For 14 crystals of space group P4/mmm, the table shows heat capacity at 300 K and transverse speed of sound. These are results of PET-OMAD-S calculations run in UPET 0.3.1. Mean atomic mass is not a calculated result. It follows from the formula.

| crystal | mean atomic mass (u) | isobaric heat capacity at 300 K (J/(K·mol of atoms)) | transverse speed of sound (km/s) |
|---|---|---|---|
| TiVC2 | 30.7 | 17.61 | 5.58 |
| Rb2BrCl | 71.6 | 26.00 | 1.56 |
| ZrTaCN | 74.5 | 19.18 | 3.59 |
| Sr2TeS | 83.7 | 25.05 | 2.44 |
| Ba2TeS | 108.6 | 25.56 | 2.02 |
| RbKBr2 | 71.1 | 26.18 | 1.53 |
| BaSrCl4 | 61.1 | 25.31 | 1.85 |
| La2PS | 85.2 | 24.33 | 2.18 |
| RbKF2 | 40.6 | 25.75 | 2.20 |
| TiRu6W | 104.8 | 24.05 | 3.15 |
| Sc2CuRu | 63.6 | 23.86 | 2.79 |
| Ti2FeRe | 84.4 | 23.09 | 2.78 |
| TaNbNi2 | 97.8 | 24.27 | 2.36 |
| Ca2TeS | 60.0 | 24.86 | 2.88 |

Of the crystals listed, RbKBr2 has the highest heat capacity at 300 K (26.18 J/(K·mol of atoms)). The lowest belongs to TiVC2 (17.61 J/(K·mol of atoms)). A higher heat capacity at 300 K tends to go with a lower transverse speed of sound, though not in every case. Not every pair follows the tendency. Sr2TeS has a higher heat capacity at 300 K than La2PS (25.05 J/(K·mol of atoms) and 24.33 J/(K·mol of atoms)), but its transverse speed of sound is higher (2.44 km/s and 2.18 km/s).